### Calculated maximum zone-centre phonon frequency without LO shift, bulk modulus and elastic constant C33 of crystals that contain hafnium

Calculated values of the maximum zone-centre phonon frequency without LO shift, bulk modulus and elastic constant C33 are reported here for 13 crystals that contain hafnium. All calculations were carried out in the unnamed code at the PBEsol level.

| crystal | structure | max. phonon at Γ, no LO shift (cm⁻¹) | bulk modulus (GPa) | C33 (GPa) |
|---|---|---|---|---|
| Mg2HfGeSe6 | R3 | 242.8 | 61.56 | 87.24 |
| Hf2TaSi2 | P4/mbm | 454.2 | 175.36 | 246.56 |
| Hf2InN | P6_3/mmc | 541.6 | 157.39 | 255.60 |
| HfMo2SiC4 | P3m1 | 755.8 | 203.85 | 260.79 |
| Ba2ZrHfO6 | P4/mmm | 728.8 | 166.12 | 333.01 |
| HfTiAsC | P4/mmm | 483.9 | 165.05 | 461.40 |
| HfVWC3 | P3m1 | 667.1 | 313.30 | 510.46 |
| Hf2TaC2N | P-3m1 | 654.4 | 288.04 | 516.40 |
| HfTiCO | P4/mmm | 582.3 | 254.88 | 557.76 |
| HfNbV2N4 | P4/mmm | 654.7 | 277.99 | 617.70 |
| HfTi2MoN4 | P4mm | 622.4 | 299.46 | 627.20 |
| HfTi2NbN4 | P4/mmm | 645.2 | 295.97 | 651.80 |
| HfTaNb2C4 | P4/mmm | 652.6 | 309.30 | 689.69 |

A tendency is seen for the bulk modulus to rise with the elastic constant C33: a higher elastic constant C33 mostly goes with a higher bulk modulus. One exception is given by HfNbV2N4, whose elastic constant C33 (617.70 GPa) is higher than that of HfVWC3 (510.46 GPa) while its bulk modulus (277.99 GPa) is lower than that of HfVWC3 (313.30 GPa). For HfTaNb2C4 an elastic constant C33 of 689.69 GPa was obtained, the highest in the set, and for Mg2HfGeSe6 one of 87.24 GPa, the lowest.